### Table of defect formation energy and gap between filled and empty levels for oxygen interstitials

Using VASP with r2SCAN, the defect formation energy and gap between filled and empty levels were computed for 14 oxygen interstitials. The table below summarises the results.

```
crystal    crystal structure                            defect  defect formation energy (eV)  gap between filled and empty levels (eV)
GeO2                P4_2/mnm  O interstitial, cell of 49 atoms                         6.972                                       2.6
NaMgF3                  Pnma  O interstitial, cell of 41 atoms                         3.223                                       4.4
ZnCO3                   R-3c  O interstitial, cell of 41 atoms                         3.152                                       4.1
AlGa2InO6                 R3  O interstitial, cell of 41 atoms                         2.497                                       2.9
GaInO3                   R3c  O interstitial, cell of 41 atoms                         2.243                                       2.3
KNbO3                    R3m  O interstitial, cell of 36 atoms                         1.664                                       2.3
ThSiO4              I4_1/amd  O interstitial, cell of 37 atoms                         1.601                                       5.0
LiNbO2              P6_3/mmc  O interstitial, cell of 33 atoms                         1.347                                       1.4
LaCl3                 P6_3/m  O interstitial, cell of 25 atoms                         0.722                                       3.8
BaS2                    C2/c  O interstitial, cell of 25 atoms                        −1.220                                       1.8
MgTe               NiAs type  O interstitial, cell of 49 atoms                        −1.694                                       1.5
Al5As3P2                 R3m  O interstitial, cell of 41 atoms                        −2.094                                       1.6
Na3Sb               P6_3/mmc  O interstitial, cell of 25 atoms                        −2.209                                       0.9
ZrSiC2                   R3m  O interstitial, cell of 65 atoms                        −2.815                                       1.2
```

A higher defect formation energy was usually found in the crystals whose gap between filled and empty levels was larger. One exception was the O interstitial in ThSiO4, whose gap between filled and empty levels of 5.0 eV was larger than the 2.6 eV of the O interstitial in GeO2, while its defect formation energy, 1.601 eV, was lower than that of the O interstitial in GeO2, 6.972 eV. No crystal in the table exceeded the O interstitial in GeO2 in defect formation energy (6.972 eV), and none fell below the O interstitial in ZrSiC2 (−2.815 eV). Each defect was neutral, and its energy was defined for atoms exchanged with the pure elements.